Calculated formation energy, lattice parameter b, volume per atom and density for crystals of space group Pm that contain nitrogen

Here you will find 20 crystals of space group Pm that contain nitrogen, each with its formation energy, lattice parameter b, volume per atom and density as calculated in MACE at the MACE-MPA-0 level.

```
crystal	formation energy (eV/atom)	b (Å)	volume per atom (Å³)	density (g/cm³)
AlGa2InAs2N2	-0.293	3.59	17.70	5.383
SiSn5N8	0.059	3.37	15.85	5.490
GeSn2N4	0.172	3.34	15.61	5.564
YScAlInN4	-1.048	3.26	12.52	5.497
Sc2GaAsN4	-0.828	3.23	13.58	4.441
Al2GaSbN4	-0.552	3.23	12.95	4.831
Hf2Si2GeSnN8	-0.795	3.21	13.75	6.182
ScGa2BN4	-0.701	3.19	10.84	4.811
Hf2Ti2CN	-0.967	3.16	14.33	9.245
SiGeSnN4	-0.294	3.15	13.27	4.924
Hf2Si3GeN8	-0.969	3.13	12.75	5.823
ZrSi2Ge3N8	-0.581	3.11	12.76	4.435
Si3P2N2	-0.327	3.10	14.00	2.952
Sc2AlBN4	-1.300	3.10	10.55	3.614
TiMoCN	-0.780	3.04	9.94	7.095
Si4GePbN8	-0.518	3.04	12.01	4.982
Si3Ge3N8	-0.632	3.02	11.58	4.242
Si5PbN8	-0.673	3.00	11.58	4.707
Ta3Nb3C4N2	-0.427	2.99	12.02	10.331
Si5GeN8	-0.984	2.95	10.90	3.536
```

The largest lattice parameter b belongs to AlGa2InAs2N2, and the smallest to Si5GeN8. The volume per atom mostly rises along with the lattice parameter b. YScAlInN4 and Si3P2N2 go against this: YScAlInN4 has a lattice parameter b of 3.26 Å and Si3P2N2 one of 3.10 Å, but the volume per atom is 12.52 Å³ for YScAlInN4 and 14.00 Å³ for Si3P2N2, so that of YScAlInN4 is smaller. For the 4 crystals that contain gallium, the mean lattice parameter b is 3.31 Å, while the other crystals average 3.12 Å.